# Computed mean nearest-neighbour distance and maximum zone-centre phonon frequency without LO shift for crystals of space group P2/m

The table gives the mean nearest-neighbour distance and maximum zone-centre phonon frequency without LO shift of 9 crystals of space group P2/m, all of which I computed at the PET-OMat-S level using UPET 0.3.1.

```
crystal       mean nearest-neighbour distance (Å)  max. phonon at Γ, no LO shift (cm⁻¹)
TaMo7                                        2.73                                249.67
Mn4Fe3Pd3Pt2                                 2.67                                241.37
HfVMo2                                       2.66                                256.98
Ti2SiGe                                      2.62                                353.77
NaNbCrS4                                     2.49                                372.84
ZrHfTi2N4                                    2.19                                545.40
Hf3NbO8                                      2.08                                764.82
Mg3Zn3N4                                     1.98                                677.18
WMoSO9                                       1.78                                883.64
```

Of all entries, TaMo7 has the largest mean nearest-neighbour distance (2.73 Å) and WMoSO9 the smallest (1.78 Å). As a rule, though not without exceptions, the crystals with a higher maximum zone-centre phonon frequency without LO shift are those whose mean nearest-neighbour distance is smaller. An exception is found for TaMo7 and Mn4Fe3Pd3Pt2: the maximum zone-centre phonon frequency without LO shift of TaMo7 is higher (249.67 cm⁻¹ against 241.37 cm⁻¹), yet its mean nearest-neighbour distance is larger (2.73 Å against 2.67 Å).